**Table of minimum optical phonon frequency and volume per atom for crystals that contain chlorine**

Each row of the table is one of 9 crystals that contain chlorine. The columns hold minimum optical phonon frequency and volume per atom. These were obtained from calculations with PET-OMAD-S in UPET.

\begin{tabular}{lrr}
\hline
crystal & min. optical phonon at Γ (cm⁻¹) & volume per atom (Å³) \\
\hline
Cu2AuCl3 (P3m1) & -54 & 19.682 \\
Cs5Br4Cl (I4/m) & 32 & 45.320 \\
CaClF (P4/nmm) & 141 & 16.657 \\
K3BrCl2 (I4/mmm) & 39 & 32.092 \\
Mg4PNCl2 (I-4m2) & -158 & 16.948 \\
Rb3Sb2Cl9 (P321) & -30 & 32.145 \\
SrTaP2Cl (Ima2) & -32 & 22.682 \\
K6BrCl5 (Cmmm) & 43 & 26.848 \\
Rb2SnCl6 (Fm-3m) & 23 & 28.584 \\
\hline
\end{tabular}

In this table, the volume per atom and the minimum optical phonon frequency show no clear relation. The volume per atom is largest for Cs5Br4Cl (45.320 Å³) and smallest for CaClF (16.657 Å³). Averaged over the 3 crystals that contain bromine, the volume per atom is 34.753 Å³. Averaged over the others, it is 22.783 Å³. Compare CaClF with Mg4PNCl2. Their volume per atom values, 16.657 Å³ and 16.948 Å³, are nearly the same. Their minimum optical phonon frequency values, 141 cm⁻¹ and -158 cm⁻¹, are clearly different. Read negative phonon frequencies as imaginary frequencies. Their presence shows that the structure is not stable in the form calculated.